**The maximum shift of a host atom, defect formation energy and density of states near the Fermi level of point defects in crystals that contain tellurium, calculated**

Listed below are 10 point defects in crystals that contain tellurium with their maximum shift of a host atom, defect formation energy and density of states near the Fermi level. All values were calculated with PBEsol, using Quantum ESPRESSO 7.5.

```
crystal,crystal structure,defect,max. shift of a host atom (Å),defect formation energy (eV),DOS within 0.4 eV of the Fermi level (states/eV per atom)
AlCuTe2,P-3m1,"Cu-on-Te antisite, cell of 36 atoms",1.194,0.7,0.249
Nb5Te4,I4/m,"Nb interstitial, cell of 28 atoms",0.328,4.1,0.663
NbRe3Te4S4,R3m,"S-on-Re antisite, cell of 24 atoms",0.312,2.6,0.394
PdTeSe,P3m1,"Pd interstitial, cell of 28 atoms",0.310,0.5,0.465
PtTe,R-3m,"N interstitial, cell of 29 atoms",0.294,2.9,0.449
PdTe,NiAs type,"Pd interstitial, cell of 33 atoms",0.191,0.7,0.506
TlCu2Te2,I4/mmm,"Tl vacancy, cell of 24 atoms",0.091,0.5,0.382
CaMn2Te3,P-3m1,"Ca vacancy, cell of 23 atoms",0.071,2.6,0.467
Mn3Te2Se,P-3m1,"Mn vacancy (next to 3 Se and 3 Te), cell of 23 atoms",0.066,-0.9,0.642
InTe,rock salt,"In vacancy, cell of 31 atoms",0.029,0.0,0.404
```

The density of states near the Fermi level and the maximum shift of a host atom show no obvious connection here. At the top of the range in density of states near the Fermi level stands the Nb interstitial in Nb5Te4, with 0.663 states/eV per atom. At the bottom stands the Cu-on-Te antisite in AlCuTe2, with 0.249 states/eV per atom. Each defect is neutral, and its energy assumes that atoms come from or go to the pure elements.